## Table of maximum gap near the Fermi level, defect formation energy and outward shift of the neighbours for silicon vacancies

For 12 silicon vacancies I computed maximum gap near the Fermi level, defect formation energy and outward shift of the neighbours at the r2SCAN level in VASP. The table gives the values.

| crystal | crystal structure | defect | max. gap near the Fermi level (eV) | defect formation energy (eV) | mean outward shift of neighbours (Å) |
|---|---|---|---|---|---|
| Al2SiO5 | Pnma | Si vacancy, cell of 31 atoms | 3.66 | 15.3 | 0.1 |
| Si3SnO8 | Immm | Si vacancy (site 1 of 2), cell of 35 atoms | 3.93 | 14.5 | 0.2 |
| SnSiO4 | Cmmm | Si vacancy, cell of 23 atoms | 2.98 | 14.2 | 0.2 |
| MgSiO3 | R3c | Si vacancy, cell of 39 atoms | 5.77 | 13.9 | 0.2 |
| ZrSi3O8 | Cmmm | Si vacancy (site 2 of 2), cell of 23 atoms | 3.90 | 12.8 | 0.2 |
| Ge2SiN4 | I-42d | Si vacancy, cell of 27 atoms | 1.38 | 10.5 | 0.1 |
| HfSi2Ge2SnN8 | P1 | Si vacancy (site 2 of 2), cell of 27 atoms | 0.66 | 9.1 | 0.3 |
| Si3N4 | P6_3/m | Si vacancy, cell of 41 atoms | 3.78 | 9.0 | 0.1 |
| TiSi4C5 | Cm | Si vacancy (site 4 of 4), cell of 29 atoms | 0.44 | 7.9 | 0.2 |
| SiC | P3m1 | Si vacancy (site 2 of 5), cell of 39 atoms | 0.54 | 7.2 | 0.3 |
| Si4Ge5Sn | Imm2 | Si vacancy (site 3 of 4), cell of 29 atoms | 0.21 | 3.1 | -0.2 |
| SiGe | zinc blende | Si vacancy, cell of 53 atoms | 0.21 | 2.6 | -0.1 |

Although the defect formation energy of the Si vacancy in HfSi2Ge2SnN8 (9.1 eV) is close to that of the Si vacancy in Si3N4 (9.0 eV), their maximum gaps near the Fermi level differ clearly, at 0.66 eV and 3.78 eV. In most cases I see a larger maximum gap near the Fermi level go along with a higher defect formation energy. The Si vacancy in Al2SiO5 and the Si vacancy in MgSiO3 are an exception. The Si vacancy in Al2SiO5 has the higher defect formation energy (15.3 eV against 13.9 eV). Yet its maximum gap near the Fermi level is smaller, at 3.66 eV against 5.77 eV. Among the entries, 5 crystals contain oxygen. Their mean maximum gap near the Fermi level comes to 4.05 eV, while the remaining crystals give 1.03 eV. The pure elements serve as the source and sink of exchanged atoms, and the defects are neutral.